The table below lists the formation energy and bulk modulus of 10 crystals that contain gallium, as calculated with SevenNet-l3i5 in SevenNet 0.13.0.

```
crystal,formation energy (eV/atom),bulk modulus (GPa)
AlGa3O6 (R3),-2.11,205.15
Lu3GaO6 (R-3),-3.23,161.00
GdGa3O6 (R3),-2.18,152.87
Al3Ga3Ni2Pt2 (Pm),-0.67,132.11
Ga2Ge2O7 (C2/c),-1.72,91.48
Ga4In2As5P (Cm),-0.31,56.47
AlGaIn4As4P2 (P1),-0.32,56.03
Al5Ga7C3 (P1),0.22,54.41
Al2GaInSb2AsP (Cm),-0.26,54.37
AlGaIn2Sb4 (Pmm2),-0.13,36.30
```

At the extremes of the table are AlGa3O6, whose bulk modulus of 205.15 GPa is the highest bulk modulus listed, and AlGaIn2Sb4, whose bulk modulus of 36.30 GPa is the lowest bulk modulus. A higher formation energy is, for the most part, accompanied by a lower bulk modulus. AlGa3O6 departs from this tendency. Its formation energy is higher than that of Lu3GaO6 (−2.11 eV/atom against −3.23 eV/atom), yet its bulk modulus is higher (205.15 GPa against 161.00 GPa). Of the crystals in the table, 4 contain oxygen. Their mean bulk modulus is 152.62 GPa, while that of the remaining crystals is 64.95 GPa.